A data brief on crystals of four elements: longitudinal speed of sound and elastic constant C11

For 8 crystals of four elements, the longitudinal speed of sound and elastic constant C11 were calculated with PET-OMat-S, using UPET, and are listed in the table.

```
crystal             longitudinal speed of sound (km/s)  C11 (GPa)
TaSi2BiO8 (I-4m2)                                6.519        338
CrWPN (P3m1)                                     6.374        357
LaVBN (P4/nmm)                                   6.056        220
HfZnGa2N4 (I-42m)                                5.787        202
TaNbMoP3 (P3m1)                                  6.610        285
SrRu2PbO6 (Fm-3m)                                5.459        232
CdCuGe2P4 (I-4)                                  5.051         98
Al2CuAsTe2 (I-4m2)                               4.467        101
```

The highest longitudinal speed of sound in the table belongs to TaNbMoP3, at 6.610 km/s, and the lowest to Al2CuAsTe2, at 4.467 km/s. On the whole, the elastic constant C11 and the longitudinal speed of sound rise together: a higher elastic constant C11 mostly goes with a higher longitudinal speed of sound. For CrWPN and TaNbMoP3, the relation is reversed. The elastic constant C11 of CrWPN is higher (357 GPa against 285 GPa), but its longitudinal speed of sound is lower (6.374 km/s against 6.610 km/s).